## Calculated volume per atom and density of crystals that contain antimony

Using PBE in VASP, volume per atom and density were calculated for 11 crystals that contain antimony, and the table gives the results.

```
crystal	volume per atom (Å³)	density (g/cm³)
In3SbAs2 (P3m1)	31.9	5.35
Al3GaSb4 (P3m1)	30.1	4.40
YSb (rock salt)	29.9	5.85
Pr2SbSe2 (P-3m1)	29.4	6.34
In3Sb2As (Pmm2)	27.7	6.62
SiSbS3 (P4/mmm)	27.0	3.03
Ge2Sb (P-3m1)	23.0	6.42
GaRe2Sb3 (P-3m1)	22.2	10.04
GeSb3O2 (P-4m2)	21.9	5.93
Cu3SbS4 (I-42m)	20.0	4.57
Al4B3Sb (P-6m2)	14.1	3.85
```

The volume per atom does not follow the density in any clear way across these crystals. Formula used: density = mean atomic mass / volume per atom, times 1.6605 to convert from u/Å³ to g/cm³. Of the crystals in the table, GaRe2Sb3 has the highest density, 10.04 g/cm³, and SiSbS3 the lowest density, 3.03 g/cm³.